## Table of outward shift of the neighbours, gap between filled and empty levels and maximum shift of a host atom for sulfur vacancies

This table covers outward shift of the neighbours, gap between filled and empty levels and maximum shift of a host atom for 9 sulfur vacancies. The numbers come from calculations. They were run in VASP with PBEsol.

| crystal | crystal structure | defect | mean outward shift of neighbours (Å) | gap between filled and empty levels (eV) | max. shift of a host atom (Å) |
|---|---|---|---|---|---|
| PbSnS2 | Pmmm | S vacancy (next to 6 Pb), cell of 23 atoms | -0.08 | 0.0 | 0.09 |
| Zr2HfS6 | P-3m1 | S vacancy (next to 3 S and 4 Zr), cell of 35 atoms | -0.16 | 0.0 | 0.64 |
| PtSn3SeS7 | R3m | S vacancy (site 3 of 3), cell of 23 atoms | 0.06 | 0.3 | 0.52 |
| CuInS2 | P6_3/mmc | S vacancy, cell of 31 atoms | -0.20 | 0.5 | 1.17 |
| Zn6TeSe3S2 | Pm | S vacancy (site 2 of 2), cell of 23 atoms | -0.06 | 0.9 | 0.71 |
| MgCdHgS3 | P3m1 | S vacancy (next to 1 Cd and 3 Mg), cell of 23 atoms | -0.19 | 1.0 | 0.78 |
| Mg3ZnS4 | Cmmm | S vacancy (next to 4 Mg and 2 Zn), cell of 31 atoms | -0.17 | 1.1 | 0.75 |
| Zn3SeS2 | P3m1 | S vacancy (site 2 of 4), cell of 35 atoms | -0.23 | 1.4 | 0.57 |
| ZnS | R3m | S vacancy (site 4 of 4), cell of 31 atoms | -0.22 | 1.7 | 0.55 |

The mean gap between filled and empty levels is 1.3 eV for the 4 crystals that contain zinc. It is 0.4 eV for the remaining ones. The outward shift of the neighbours and the gap between filled and empty levels tend to move in opposite directions. A larger outward shift of the neighbours usually comes with a smaller gap between filled and empty levels. Not every pair fits. The S vacancy in Zn6TeSe3S2 has the larger outward shift of the neighbours, -0.06 Å compared with -0.16 Å for the S vacancy in Zr2HfS6. Its gap between filled and empty levels, 0.9 eV, is larger than the 0.0 eV of the S vacancy in Zr2HfS6.